# Films that contain tellurium: minimum direct gap, ionisation energy and electron affinity

We calculated the minimum direct gap, ionisation energy and electron affinity of 8 films that contain tellurium. The method was PBEsol+D3, and the program was SIESTA 5.4.2.

```
crystal,crystal structure,film,minimum direct gap (eV),ionisation energy (eV),electron affinity (eV)
Zn3Te2Se(11-20),P3m1,4.3 Å,2.7,5.541,2.867
Zn2TeSe(10-10),–,"7 Å, Se at the surface",2.1,5.799,3.649
HgTe(10-10),wurtzite,8.0 Å,1.1,5.022,3.881
ZnHg2Te3(010),Imm2,20.6 Å,0.6,5.015,4.400
CdTe(110),zinc blende,9.2 Å,1.6,5.342,3.722
ZnTe(10-10),–,"7 Å, Te at the surface",1.9,5.236,3.294
HgCdTe2(100),Pmn2_1,6.9 Å,1.8,5.198,3.407
Hg5TeSe4(100),I-4m2,4.4 Å,1.3,5.295,3.963
```

There is an inverse tendency between electron affinity and minimum direct gap. Crystals with a larger electron affinity mostly show a smaller minimum direct gap. Zn2TeSe(10-10) and ZnTe(10-10) run against this trend. Zn2TeSe(10-10) has the larger electron affinity (3.649 eV against 3.294 eV). Yet its minimum direct gap is larger, at 2.1 eV against 1.9 eV. The electron affinity of ZnHg2Te3(010) is the largest in this set, at 4.400 eV. At the other end, Zn3Te2Se(11-20) has an electron affinity of 2.867 eV.